### Single layers and their electron affinity and band gap

We calculated the electron affinity and band gap of 12 single layers with rSCAN in VASP 6.6.1. The results are collected in the table below. The structures used here are not relaxed with the same method. They were relaxed earlier with PBE+D3(BJ).

```
crystal    electron affinity (eV)  band gap (eV)
Sb2Se3                        4.4           1.04
Zr2Hf3S10                     5.3           1.44
ZrS2                          5.4           1.40
HfSe2                         5.0           0.83
InSe                          4.3           2.07
Sb2Te3                        4.1           0.95
CuTeBr                        4.4           0.86
TiPbBr6                       5.4           1.68
MnBi2Te4                      4.0           1.03
Bi2Te3                        4.3           1.35
HfTiN2Cl2                     5.2           1.44
MoS2                          4.3           1.88
```

InSe has the largest band gap, 2.07 eV. HfSe2 has the smallest, 0.83 eV. Knowing the electron affinity of a crystal in this table does not tell us much about its band gap. Averaged over the 4 crystals that contain tellurium, the band gap is 1.05 eV. Averaged over the rest, it is 1.47 eV.